## Point defects in crystals that contain palladium: substitution energy, change in volume per atom and distance to the site's neighbours

Below are the substitution energy, change in volume per atom and distance to the site's neighbours for 16 point defects in crystals that contain palladium. All values were calculated with PBE using VASP.

```
crystal,crystal structure,defect,substitution energy (eV),change in volume (%),mean distance to neighbours (Å)
Ni3Pd3Si2Ge,P-6,"Bi-doped, cell of 27 atoms",2.452,4.4,2.6976
SrZrGa4Pd4,P4mm,"Ag-doped, cell of 30 atoms",1.052,0.7,2.6926
ZnBe4Pd,F-43m,"In-doped, cell of 24 atoms",1.031,3.4,2.6739
PdSe2,Pa-3,"Au-doped, cell of 24 atoms",0.938,1.7,2.7405
PdPb2,I4/mcm,"Cu-doped, cell of 24 atoms",0.800,0.0,2.9870
Ti2PdPtSi2,Pmn2_1,"As-doped, cell of 24 atoms",0.676,0.9,2.6394
PdS2,Pa-3,"Cl-doped, cell of 24 atoms",0.482,0.6,2.5286
Li4In2CdPd,R3m,"Mg-doped, cell of 32 atoms",0.287,0.2,3.0963
InPd5As,P4/mmm,"Ga-doped, cell of 28 atoms",-0.063,0.0,2.5377
PdPt3Si4,Pm,"Co-doped, cell of 32 atoms",-0.084,-1.5,2.6039
CaPd2Ge2,I4/mmm,"Si-doped, −1.5% biaxial strain in the (001) plane, cell of 25 atoms",-0.252,-0.6,2.4365
LiTlPd2,I4/mmm,"Cd-doped, cell of 32 atoms",-0.298,-0.5,2.8469
NiPd2RuGe2,P-4m2,"Mn-doped, cell of 24 atoms",-0.432,-0.2,2.5242
PdIrGe,P-62m,"Al-doped, cell of 27 atoms",-0.566,-0.2,2.5976
FePd,R-3m,"Pt-doped, cell of 32 atoms",-0.717,0.8,2.7432
Ag2PdO2,Immm,"Li-doped, cell of 35 atoms",-2.084,-1.6,2.0757
```

On the whole, the substitution energy is higher where the change in volume per atom is larger. The tendency does not hold for Pt-doped FePd and Co-doped PdPt3Si4: Pt-doped FePd has the larger change in volume per atom, 0.8 % against −1.5 %, but a lower substitution energy, −0.717 eV against −0.084 eV. At the top of the range of change in volume per atom is Bi-doped Ni3Pd3Si2Ge with 4.4 %. At the bottom is Li-doped Ag2PdO2 with −1.6 %.

All defects here are neutral. Their energies refer to atoms exchanged with the pure elements.